## Calculated values: elastic constant C33, Young's modulus and elastic constant C12 of crystals that contain magnesium

The following table gives calculated elastic constant C33, Young's modulus and elastic constant C12 for 13 crystals that contain magnesium. The calculations used SevenNet-l3i5 as implemented in SevenNet 0.13.0.

```
crystal     structure  C33 (GPa)  Young's modulus (GPa)  C12 (GPa)
MgSb2O6      P4_2/mnm     351.92                    234      129.5
Mg8ZnCdO10       R-3m     291.87                    211       88.0
Mg3Al2O6          R3m     276.27                    144      146.9
Mg4ZnO5          I4/m     248.07                    227       90.8
MgBi2O6      P4_2/mnm     241.18                    134       97.7
MgGaInO4          R3m     218.72                    148      115.0
Mg2Zn2CdO5        R3m     214.51                     94       85.7
MgGa3Ni4         R-3m     204.74                     52      121.6
MgSiN2          I-42d     204.15                    248      104.2
Mg2Cu3Au         R-3m     137.27                     80       75.0
MgBeSi2As4        I-4      87.23                     66       53.4
MgZnSe2           R3m      81.90                     45       35.1
MgZn2CdTe4       P3m1      70.44                     39       30.0
```

The elastic constant C12 and the elastic constant C33 tend to rise together in this table. One departure from the trend concerns MgGa3Ni4 and Mg8ZnCdO10. The elastic constant C12 is 121.6 GPa for MgGa3Ni4 and 88.0 GPa for Mg8ZnCdO10, while the elastic constant C33 is 204.74 GPa and 291.87 GPa respectively, so the elastic constant C33 of MgGa3Ni4 is lower. The mean elastic constant C12 is 65.9 GPa for the 5 crystals that contain zinc and 105.4 GPa for all other crystals in the table. Calculations of this kind do not establish whether all of these crystals can be synthesized, and some of them exist only as theoretical structures.